## Density of states near the Fermi level, mean nearest-neighbour distance and work function: sheets that contain selenium

Below are 7 sheets that contain selenium, each with its density of states near the Fermi level, mean nearest-neighbour distance and work function as calculated with r2SCAN+rVV10 in VASP 6.6.1.

\begin{tabular}{lrrrr}
\hline
crystal & form & DOS within 0.2 eV of the Fermi level (states/eV per atom) & mean nearest-neighbour distance (Å) & work function (eV) \\
\hline
TaTeSe & single layer & 0.84 & 2.66 & 5.191 \\
ReTeSe & single layer & 0.67 & 2.59 & 4.451 \\
PtSe & single layer & 0.57 & 2.44 & 5.178 \\
GeTeSe & single layer & 0.53 & 2.65 & 5.339 \\
Ti2MoSn2Se10 & single layer & 0.43 & 2.57 & 5.657 \\
MoSnSe2S2 & single layer & 0.30 & 2.49 & 5.987 \\
ZrSnSe4 & 4 layers & 0.15 & 2.69 & 6.124 \\
\hline
\end{tabular}

The density of states near the Fermi level ranges from 0.15 states/eV per atom for ZrSnSe4 up to 0.84 states/eV per atom for TaTeSe. Crystals with a larger work function mostly have a lower density of states near the Fermi level. TaTeSe and ReTeSe go against this. TaTeSe has the larger work function, 5.191 eV to 4.451 eV, while its density of states near the Fermi level of 0.84 states/eV per atom is higher than the 0.67 states/eV per atom of ReTeSe. If we group by whether the crystals contain tin, the 3 that do average 0.29 states/eV per atom in density of states near the Fermi level, and the others 0.65 states/eV per atom.